**Calculated elastic constant C33, elastic constant C13 and product of resistivity and mean free path of crystals that contain nitrogen**

Calculations with PBE in VASP 6.6.1 give the elastic constant C33, elastic constant C13 and product of resistivity and mean free path of 7 crystals that contain nitrogen, collected in the table.

| crystal | structure | C33 (GPa) | C13 (GPa) | resistivity × mean free path (×10⁻¹⁶ Ω m²) |
|---|---|---|---|---|
| Al3PN2 | P3m1 | 305 | 81 | 46.486 |
| ZrWN | P3m1 | 414 | 168 | 13.529 |
| TaNbN | P3m1 | 417 | 194 | 10.229 |
| TaMoN | R3m | 427 | 230 | 9.515 |
| Zr2HfCN2 | I4mm | 505 | 108 | 10.719 |
| ZrHfCN | P4/mmm | 528 | 107 | 11.491 |
| ZrHfN2 | P-6m2 | 529 | 121 | 13.650 |

At the extremes of product of resistivity and mean free path lie Al3PN2, with 46.486 ×10⁻¹⁶ Ω m², and TaMoN, with 9.515 ×10⁻¹⁶ Ω m². Crystals with a larger product of resistivity and mean free path tend to have a lower elastic constant C13. ZrWN departs from this trend: its product of resistivity and mean free path of 13.529 ×10⁻¹⁶ Ω m² exceeds the 10.719 ×10⁻¹⁶ Ω m² of Zr2HfCN2, yet its elastic constant C13 of 168 GPa is higher than the 108 GPa of Zr2HfCN2.